For 7 crystals that contain chlorine, the maximum zone-centre phonon frequency without LO shift, Young's modulus and bulk modulus given here were obtained from PET-MAD-S 1.6 calculations carried out with UPET. Unlike the other columns, the mean atomic mass is derived from the formula rather than calculated.

\begin{tabular}{lrrrrr}
\hline
crystal & structure & mean atomic mass (u) & max. phonon at Γ, no LO shift (cm⁻¹) & Young's modulus (GPa) & bulk modulus (GPa) \\
\hline
Cs2AuPCl6 & P4/mmm & 71 & 259 & 38 & 28.1 \\
LiCl & rock salt & 21 & 189 & 57 & 35.2 \\
Y2PCl2F & Pmmm & 50 & 407 & 85 & 62.6 \\
Sc2Br3Cl3 & Pm & 54 & 334 & 22 & 11.8 \\
Cs4Br3Cl & Cmmm & 101 & 114 & 24 & 14.3 \\
Na3Ag2Cl5 & R-3m & 46 & 240 & 33 & 34.5 \\
NaAg4Cl5 & C2/m & 63 & 196 & 24 & 42.3 \\
\hline
\end{tabular}

Across these entries, the Young's modulus does not follow the maximum zone-centre phonon frequency without LO shift in any recognizable way. The maximum zone-centre phonon frequency without LO shift is highest for Y2PCl2F, at 407 cm⁻¹, and lowest for Cs4Br3Cl, at 114 cm⁻¹.